The table below gives defect formation energy and density of states near the Fermi level for 11 point defects in crystals that contain lanthanum. All values were obtained from PBE calculations carried out in GPAW.

| crystal | crystal structure | defect | defect formation energy (eV) | DOS within 0.4 eV of the Fermi level (states/eV per atom) |
|---|---|---|---|---|
| LaRuSi | P4/nmm | Si interstitial, cell of 25 atoms | 1.5 | 0.632 |
| LaLuPt2Bi2 | R3m | Pt vacancy (next to 4 Bi, 1 La and 3 Lu), cell of 23 atoms | 1.8 | 0.135 |
| LaAlRu | Imma | Ru vacancy, +2.25% biaxial strain in the (001) plane, cell of 23 atoms | 1.0 | 0.692 |
| LaMgAlAu | F-43m | La-on-Al antisite, cell of 32 atoms | 1.1 | 0.512 |
| LaGa6Pd | P4/mmm | La vacancy, cell of 31 atoms | 3.4 | 0.341 |
| LaMn2Ge2 | I4/mmm | Ge vacancy, cell of 24 atoms | 3.0 | 0.819 |
| LaB4C2 | Amm2 | B vacancy (5-fold site), cell of 27 atoms | 0.2 | 0.102 |
| LaRu2Si2 | I4/mmm | Ru vacancy, cell of 24 atoms | 2.5 | 0.576 |
| LaY3Al8 | P-4m2 | Y vacancy (next to 12 Al and 4 Y), cell of 23 atoms | 2.2 | 0.527 |
| La2MnFeSi2 | P-4m2 | Mn vacancy, cell of 23 atoms | 1.0 | 0.914 |
| LaB6 | Pm-3m | La interstitial, cell of 29 atoms | 10.0 | 0.193 |

Among these crystals, the La interstitial in LaB6 has the highest defect formation energy, 10.0 eV, and the B vacancy in LaB4C2 the lowest, 0.2 eV. For these crystals, knowing the density of states near the Fermi level says little about the defect formation energy.